## Crystals of space group I-4m2: calculated band gaps

For 8 crystals of space group I-4m2, the band gaps were calculated with PBEsol using FLEUR MaX-R8.1, and the results are collected in the table. The geometries came from an earlier relaxation with LDA. The mean atomic mass was taken from the chemical formula and was not calculated.

| crystal | band gap (eV) | mean atomic mass (u) |
|---|---|---|
| Sc2Te2Se | 0.0 | 84.82 |
| SiGe | 0.0 | 50.36 |
| LuTaO4 | 2.6 | 69.99 |
| GaSi | 0.0 | 48.90 |
| ScTaO4 | 2.8 | 48.32 |
| GeSb2Se4 | 0.0 | 90.29 |
| Sc2SeS2 | 0.3 | 46.60 |
| HfSiO4 | 4.1 | 45.10 |

With a mean atomic mass of 48.90 u for GaSi and 48.32 u for ScTaO4, the two crystals were close in mean atomic mass, yet their band gap came out clearly apart, at 0.0 eV and 2.8 eV. The mean atomic mass and the band gap mostly ran in opposite directions: crystals with a higher mean atomic mass generally showed a smaller band gap. LuTaO4 did not follow this tendency. Its mean atomic mass was higher than that of GaSi (69.99 u against 48.90 u), yet its band gap was larger, at 2.6 eV against 0.0 eV. Among the crystals in the table, 3 contain oxygen. Their mean band gap came to 3.2 eV, while the remaining crystals averaged 0.1 eV.